Below we give the maximum atomic spin moments for 6 crystals that contain bismuth, as calculated with HSEsol in the unnamed plane-wave code. The crystal structures come from a prior relaxation with PBE. The mean atomic mass column reflects the composition only and is not a result of the calculations.

| crystal | structure | max. spin moment of an atom (μB) | mean atomic mass (u) |
|---|---|---|---|
| DyPtBi | half-Heusler | 5.0 | 188.9 |
| FeBiSO2 | P4mm | 3.9 | 65.8 |
| BaMnBiAs | I4/mmm | 4.2 | 119.0 |
| MnBiSO2 | P4mm | 3.4 | 65.6 |
| NiBiSO2 | P4mm | 1.3 | 66.3 |
| Mn2BiBr | P-6m2 | 4.5 | 99.7 |

The mean atomic mass and the maximum atomic spin moment follow a common trend: where the mean atomic mass is higher, the maximum atomic spin moment is usually larger too. BaMnBiAs and Mn2BiBr illustrate a departure: the mean atomic mass is 119.0 u for BaMnBiAs and 99.7 u for Mn2BiBr, but the maximum atomic spin moment of BaMnBiAs (4.2 μB) is smaller than that of Mn2BiBr (4.5 μB). Although the mean atomic mass of FeBiSO2 (65.8 u) is close to that of NiBiSO2 (66.3 u), their maximum atomic spin moment differs clearly, at 3.9 μB and 1.3 μB.